Calculated minimum optical phonon frequency, elastic constant C44 and elastic constant C33 of crystals of four elements

Calculated values of the minimum optical phonon frequency, elastic constant C44 and elastic constant C33 for 17 crystals of four elements are summarized below. The calculations used MACE-MPA-0 as implemented in MACE 0.3.16.

<table>
<tr><th>crystal</th><th>structure</th><th>min. optical phonon at Γ (cm⁻¹)</th><th>C44 (GPa)</th><th>C33 (GPa)</th></tr>
<tr><td>AlNi2AgTe4</td><td>I-42m</td><td>52.8</td><td>22.30</td><td>66.89</td></tr>
<tr><td>CaCu2PbSe4</td><td>P4/mmm</td><td>29.4</td><td>10.00</td><td>69.01</td></tr>
<tr><td>MnCoNi9Pt</td><td>P4mm</td><td>90.3</td><td>127.71</td><td>290.66</td></tr>
<tr><td>VCuSO2</td><td>P4/mmm</td><td>-209.4</td><td>19.06</td><td>137.56</td></tr>
<tr><td>CoNi2Cu4Pt</td><td>P4/mmm</td><td>99.3</td><td>99.45</td><td>214.56</td></tr>
<tr><td>Ga2InSbAs2</td><td>I-4m2</td><td>57.9</td><td>35.47</td><td>74.18</td></tr>
<tr><td>YV2BiO8</td><td>I-4</td><td>76.5</td><td>46.70</td><td>187.44</td></tr>
<tr><td>KYNb2O6</td><td>P4/mmm</td><td>-124.5</td><td>40.96</td><td>357.13</td></tr>
<tr><td>ZrTi5CrN7</td><td>I4mm</td><td>75.8</td><td>92.82</td><td>405.48</td></tr>
<tr><td>ErTlTeSe</td><td>R3m</td><td>37.3</td><td>20.41</td><td>56.98</td></tr>
<tr><td>Al2GaInO6</td><td>P-6m2</td><td>-207.7</td><td>79.21</td><td>260.80</td></tr>
<tr><td>ScIn3Cd2O8</td><td>R-3m</td><td>84.5</td><td>39.45</td><td>204.34</td></tr>
<tr><td>ScTiSO6</td><td>P312</td><td>139.7</td><td>81.37</td><td>253.94</td></tr>
<tr><td>AlInCo4Ru2</td><td>R-3m</td><td>76.2</td><td>28.94</td><td>317.46</td></tr>
<tr><td>Mg2CdSnS4</td><td>P4/mmm</td><td>-36.1</td><td>22.78</td><td>107.60</td></tr>
<tr><td>MnFe2PtGe2</td><td>P3m1</td><td>44.4</td><td>20.54</td><td>80.81</td></tr>
<tr><td>Zn4HgSeS4</td><td>R3m</td><td>29.6</td><td>22.80</td><td>117.36</td></tr>
</table>

- The elastic constant C33 ranges from 56.98 GPa for ErTlTeSe to 405.48 GPa for ZrTi5CrN7.
- As a rule, though not without exceptions, the crystals with the higher elastic constants C44 also show the higher elastic constants C33.
- An example that departs from the trend is CoNi2Cu4Pt. Its elastic constant C44 of 99.45 GPa lies above the 40.96 GPa of KYNb2O6, yet its elastic constant C33 is lower: 214.56 GPa against 357.13 GPa.
- Ga2InSbAs2 and VCuSO2 also depart from the trend. Although Ga2InSbAs2 has the higher elastic constant C44 of the two, 35.47 GPa compared with 19.06 GPa, its elastic constant C33 is lower, 74.18 GPa against 137.56 GPa.
- The 3 crystals that contain selenium have a mean elastic constant C33 of 81.12 GPa, the others one of 211.35 GPa.

Where a phonon frequency in the table is negative, it should be read as an imaginary frequency. This means that the structure is not stable in the form considered.